I calculated the minimum direct gaps of 6 crystals of space group P4mm with PBEsol, using Quantum ESPRESSO 7.5, and the values are collected below. All structures come from an earlier relaxation with rev-vdW-DF2. Only the mean atomic mass is not a calculated quantity here, since it follows from the formula.

| crystal | mean atomic mass (u) | minimum direct gap (eV) |
|---|---|---|
| PbZrO3 | 69.3 | 2.6 |
| Ti2GePbO6 | 47.2 | 2.5 |
| PbTiO3 | 60.6 | 2.2 |
| SnPbO3 | 74.8 | 1.9 |
| MgCdPb2O4 | 76.9 | 1.5 |
| Mg2CdPbO4 | 54.0 | 1.0 |

The largest minimum direct gap I found is that of PbZrO3 (2.6 eV). The smallest minimum direct gap is that of Mg2CdPbO4 (1.0 eV). Across these crystals, the minimum direct gap shows no clear dependence on the mean atomic mass.

Whether every crystal here can be made is not something these calculations show. Some of them exist only on paper.